## The density of states near the Fermi level and maximum atomic spin moment of crystals that contain nickel

In this section we look at 12 crystals that contain nickel, whose density of states near the Fermi level and maximum atomic spin moment were calculated with PBEsol in FLEUR MaX-R8.1 and are given in the table below. All crystal structures had first been relaxed with r2SCAN, and the calculations were then carried out on those structures.

\begin{tabular}{lrrr}
\hline
crystal & structure & DOS within 0.2 eV of the Fermi level (states/eV per atom) & max. spin moment of an atom (μB) \\
\hline
MnFeNi3Pd3 & Pmmm & 0.69 & 3.77 \\
Mn2Ni5Pt & P4/mmm & 1.05 & 3.28 \\
MnFeCo2Ni4 & Pmm2 & 0.98 & 3.05 \\
Fe4Co5Ni & P4/mmm & 0.89 & 2.77 \\
CoNi3 & I4/mmm & 1.35 & 1.76 \\
AlCoNi & half-Heusler & 1.68 & 1.38 \\
NiO & rock salt & 0.76 & 1.28 \\
LiNiO2 & R-3m & 0.61 & 0.76 \\
Ni3Pt & Cu3Au type & 1.63 & 0.72 \\
Al3CoNiPt & Amm2 & 0.56 & 0.59 \\
Ni2Ru2SiGe & P4mm & 1.15 & 0.58 \\
Al4Co2Ni & Cm & 0.53 & 0.43 \\
\hline
\end{tabular}

In the table, AlCoNi has the highest density of states near the Fermi level and Al4Co2Ni the lowest, with values of 1.68 states/eV per atom and 0.53 states/eV per atom respectively. Within this set of crystals, the maximum atomic spin moment and the density of states near the Fermi level vary without any clear connection between them. The crystals Al3CoNiPt and Ni2Ru2SiGe have nearly the same maximum atomic spin moment, 0.59 μB and 0.58 μB, yet their density of states near the Fermi level differs clearly, at 0.56 states/eV per atom for Al3CoNiPt and 1.15 states/eV per atom for Ni2Ru2SiGe.

We should keep in mind that such calculations say nothing about whether every one of these crystals can be made. Some of them are known only on paper.